## Computed electron affinity, minimum direct gap and ionisation energy of films that contain germanium

Listed below are the electron affinity, minimum direct gap and ionisation energy of 13 films that contain germanium. The values were calculated with SIESTA 5.4.2 at the WC level. Structural relaxation was performed separately, using PBEsol, before the properties were computed.

```
crystal	crystal structure	film	electron affinity (eV)	minimum direct gap (eV)	ionisation energy (eV)
TiGeO4(010)	Cmmm	12.9 Å	6.4	1.30	7.72
Al2Ga2GeO8(001)	C2/m	22.9 Å	5.4	1.40	6.76
SiGe(110)	zinc blende	5.9 Å, H-capped	3.1	1.54	4.68
ZrPtGe(110)	half-Heusler	10.8 Å	3.5	0.22	3.69
GeSn2Te2Se(11-20)	P3m1	8.5 Å	4.0	0.73	4.61
SiGe2Sn(11-20)	P3m1	6.2 Å, H-capped	3.0	2.27	4.95
Ge5Sn(010)	Imm2	18.5 Å, H-capped	3.9	0.22	4.08
Si4GeSn(010)	Cm	8.0 Å, H-capped	3.5	1.15	4.65
Si2Ge3Sn(11-20)	P3m1	4.1 Å, H-capped	2.9	2.13	4.94
HfGeO4(001)	P2/c	7.4 Å	3.0	2.55	5.53
SiGeO4(110)	C222_1	15.0 Å	4.3	4.01	8.27
CdGeN2(11-20)	P3m1	4.9 Å	5.0	0.30	5.29
SiGeN2O(001)	P2_1	9.6 Å	3.7	3.00	6.41
```

A broad positive correlation between ionisation energy and minimum direct gap is observed, with a higher ionisation energy mostly going together with a larger minimum direct gap. An exception is provided by TiGeO4(010) and SiGe2Sn(11-20): TiGeO4(010) has the higher ionisation energy (7.72 eV against 4.95 eV), yet its minimum direct gap is smaller (1.30 eV against 2.27 eV). A further exception was found for CdGeN2(11-20) and SiGe(110). The higher ionisation energy was obtained for CdGeN2(11-20) (5.29 eV against 4.68 eV), yet its minimum direct gap (0.30 eV) is smaller than that of SiGe(110) (1.54 eV). When the crystals are divided according to whether they contain silicon, mean minimum direct gaps of 2.35 eV (for the 6 that do) and 0.96 eV (for the others) are obtained.